## Heat capacity at 300 K, linear thermal expansion coefficient at 300 K and volume per atom for a set of crystals of space group Pm-3m that contain phosphorus

Here you will find 11 crystals of space group Pm-3m that contain phosphorus with their heat capacity at 300 K, linear thermal expansion coefficient at 300 K and volume per atom, each value calculated using PBEsol as implemented in VASP.

```
crystal,isobaric heat capacity at 300 K (J/(K·mol of atoms)),linear thermal expansion at 300 K (×10⁻⁶/K),volume per atom (Å³)
La4PTe3,25.11,12.1,31.2
La4Sb3P,24.69,11.9,31.9
Y4Sb3P,24.35,12.1,27.1
La4P3Se,24.13,9.1,26.8
Sc4Sb3P,24.02,14.2,23.0
La4AsP3,23.96,9.2,27.1
La4P3S,23.92,8.8,26.1
Y4AsP3,23.27,9.2,22.4
LaSc3P4,23.03,10.9,20.5
Sc4SbP3,22.97,10.7,19.8
Sc4AsP3,22.58,9.7,18.6
```

The largest volume per atom in the table belongs to La4Sb3P, at 31.9 Å³. At the other end, Sc4AsP3 has the smallest volume per atom, at 18.6 Å³. There is a general tendency for a larger volume per atom to go with a higher heat capacity at 300 K. Do not expect it to hold for every pair. There are exceptions, La4AsP3 among them. Its volume per atom (27.1 Å³) is larger than that of La4P3Se (26.8 Å³), while its heat capacity at 300 K (23.96 J/(K·mol of atoms)) is lower than that of La4P3Se (24.13 J/(K·mol of atoms)). The volume per atom climbs steadily through Sc4Sb3P 23.0 Å³, Y4Sb3P 27.1 Å³, La4Sb3P 31.9 Å³, where only one element changes, each time to the next one down the same group.